## Computed band gaps in crystals of three elements

The band gaps shown below were computed for 11 crystals of three elements using PBE0 in VASP 6.6.1. Structural relaxation had been carried out beforehand with PBE, and these structures were used without change. Unlike the other columns, the mean atomic mass is fixed by the formula and needs no calculation.

| crystal | structure | band gap (eV) | mean atomic mass (u) |
|---|---|---|---|
| HfSnS4 | Pc | 1.72 | 70.9 |
| SiSnS4 | P2 | 3.36 | 45.8 |
| SrSnO3 | Imma | 3.85 | 50.9 |
| PbTiO3 | P4mm | 3.94 | 60.6 |
| SrTiO3 | cubic perovskite | 3.98 | 36.7 |
| HfPbO3 | cubic perovskite | 4.21 | 86.7 |
| Si2GeN4 | I-42d | 5.29 | 26.4 |
| MgTiO3 | R-3 | 5.88 | 24.0 |
| TiSiO4 | C2 | 5.99 | 23.3 |
| Ti2GeO6 | C222 | 6.06 | 29.4 |
| Mg2Zr3O8 | P6_3mc | 6.43 | 34.6 |

Crystals with a larger band gap tend to have a lower mean atomic mass. An example of an exception is provided by HfPbO3 and SiSnS4. The band gap is larger for HfPbO3 (4.21 eV) than for SiSnS4 (3.36 eV), but the mean atomic mass is higher for HfPbO3, at 86.7 u against 45.8 u. For the 3 entries that contain tin, the mean band gap comes to 2.98 eV. The other entries average 5.22 eV. Of all entries, Mg2Zr3O8 shows the largest band gap and HfSnS4 the smallest.